Crystals of space group P-6m2: bulk modulus, Poisson's ratio and shear modulus

The table lists bulk modulus, Poisson's ratio and shear modulus for 12 crystals of space group P-6m2. All values were calculated with MACE-MPA-0 in MACE.

| crystal | bulk modulus (GPa) | Poisson's ratio | shear modulus (GPa) |
|---|---|---|---|
| Sc2CdSnO6 | 111 | 0.42 | 20.0 |
| Al6SiGe | 64 | 0.43 | 9.6 |
| NiPtIr6 | 326 | 0.34 | 119.1 |
| Ni4Bi3Sb | 92 | 0.29 | 45.6 |
| Co2Cu | 169 | 0.32 | 71.2 |
| TaWSb2 | 161 | 0.35 | 54.0 |
| Li6SeC | 41 | 0.31 | 18.4 |
| ZrFe6SiGe5 | 149 | 0.25 | 89.0 |
| LiLa2ZnTl2 | 37 | 0.24 | 23.4 |
| Hf4BiAsP2 | 130 | 0.27 | 72.3 |
| PtRu9 | 335 | 0.26 | 189.2 |
| GaInCu2O4 | 129 | 0.35 | 44.1 |

- PtRu9 has the highest bulk modulus in the table, at 335 GPa. LiLa2ZnTl2 has the lowest, at 37 GPa.
- Where the bulk modulus is higher, the shear modulus is usually higher as well.
- Compare Al6SiGe (bulk modulus 64 GPa, shear modulus 9.6 GPa) with LiLa2ZnTl2 (bulk modulus 37 GPa, shear modulus 23.4 GPa). Al6SiGe has the higher bulk modulus, yet the lower shear modulus.